We calculate the minimum direct gaps of 10 crystals that contain sulfur with WC, using Elk, and collect the results in the table below. All calculations use geometries relaxed beforehand with PBEsol. Unlike the other columns, the mean atomic mass comes from the chemical formula, not from a calculation.

| crystal | structure | mean atomic mass (u) | minimum direct gap (eV) |
|---|---|---|---|
| PbS | rock salt | 120 | 0.2 |
| Zn2TeS | P6_3mc | 73 | 0.2 |
| Zn2CdHgS4 | Cm | 72 | 0.8 |
| Zn2SeS | R3m | 60 | 1.4 |
| KYSO | Pmm2 | 44 | 1.7 |
| SnS2 | I-42d | 61 | 1.7 |
| Hf2SN2 | Immm | 83 | 2.0 |
| Rb2S | antifluorite | 68 | 2.5 |
| MgS | wurtzite | 28 | 3.3 |
| Li2S | antifluorite | 15 | 4.2 |

The mean minimum direct gap is 0.8 eV for the 3 crystals that contain zinc and 2.2 eV for the rest. The mean atomic mass and the minimum direct gap mostly move in opposite directions: where the mean atomic mass is higher, the minimum direct gap is usually smaller. Compare Hf2SN2 and Zn2SeS: the mean atomic mass is 83 u for Hf2SN2 and 60 u for Zn2SeS, while the minimum direct gap is 2.0 eV and 1.4 eV. So Hf2SN2 has the higher mean atomic mass but a larger minimum direct gap.